The table below collects the density, band gap and formation energy of 11 crystals of space group Pmn2_1, all of which were calculated at the PBEsol level with ABINIT.

```
crystal   density (g/cm³)  band gap (eV)  formation energy (eV/atom)
Li3PO4              2.502           6.03                     −2.4699
Li3AsO4             3.185           4.40                     −1.9705
AlBN2               3.416           4.03                     −1.1594
ScAlN2              3.594           1.19                     −1.6290
Li3SbO4             3.773           2.80                     −1.8210
AlGaPN              3.882           0.00                     −0.4765
ScBN2               4.036           0.76                     −1.3531
Li3BiO4             5.122           1.36                     −1.5278
CdSeO4              5.235           2.18                     −0.8892
GaInSbAs            5.614           0.00                     −0.1351
InBN2               6.502           1.11                     −0.1609
```

The highest formation energy in the set belongs to GaInSbAs (−0.1351 eV/atom), and the lowest to Li3PO4 (−2.4699 eV/atom). On the whole, the density and the formation energy rise together: where the density is higher, the formation energy is usually higher too.

One pair that goes against it is Li3SbO4 and AlBN2. Although Li3SbO4 has the higher density, 3.773 g/cm³ compared with 3.416 g/cm³, its formation energy of −1.8210 eV/atom is lower than the −1.1594 eV/atom of AlBN2. Descending a group in the series Li3PO4 −2.4699 eV/atom, Li3AsO4 −1.9705 eV/atom, Li3SbO4 −1.8210 eV/atom, Li3BiO4 −1.5278 eV/atom, with all other elements fixed, one finds the formation energy increasing steadily.